Densities of states near the Fermi level of crystals of two elements

Using TPSS in VASP 6.6.1, the densities of states near the Fermi level were calculated for 18 crystals of two elements, and the results are tabulated below. Structures come from an earlier relaxation with PBEsol. Mean atomic masses are taken from the formulae, not from the calculations.

| crystal | structure | mean atomic mass (u) | DOS within 0.2 eV of the Fermi level (states/eV per atom) |
|---|---|---|---|
| V3Au | Pm-3n | 87.45 | 1.73 |
| V3Ge | Pm-3n | 56.36 | 1.46 |
| Co2Ge | P6_3/mmc | 63.50 | 0.96 |
| LaMg2 | P6_3/mmc | 62.51 | 0.94 |
| Hf2Ni | I4/mcm | 138.56 | 0.92 |
| Ni2B | I4/mcm | 42.73 | 0.60 |
| WMo3 | Pmma | 117.92 | 0.56 |
| Pd2Ge | P6_3/mmc | 95.16 | 0.52 |
| ZrAl3 | Cu3Au type | 43.04 | 0.44 |
| TaC2 | P6/mmm | 68.32 | 0.44 |
| Al4Cu | Ccce | 34.29 | 0.35 |
| Au8S | Immm | 178.65 | 0.32 |
| CoSb2 | Pnnm | 100.82 | 0.30 |
| PdGe | Pnma | 89.53 | 0.29 |
| NbO2 | I4_1/amd | 41.63 | 0.24 |
| NaAu2 | cubic Laves | 138.98 | 0.23 |
| SnH4 | Cmcm | 24.55 | 0.15 |
| MoSi2 | I4/mmm | 50.71 | 0.08 |

In this table the mean atomic mass and the density of states near the Fermi level show no clear relation. The highest density of states near the Fermi level belongs to V3Au and the lowest density of states near the Fermi level to MoSi2. With mean atomic mass values of 138.56 u and 138.98 u, Hf2Ni and NaAu2 are nearly matched, while their density of states near the Fermi level values of 0.92 states/eV per atom and 0.23 states/eV per atom are not.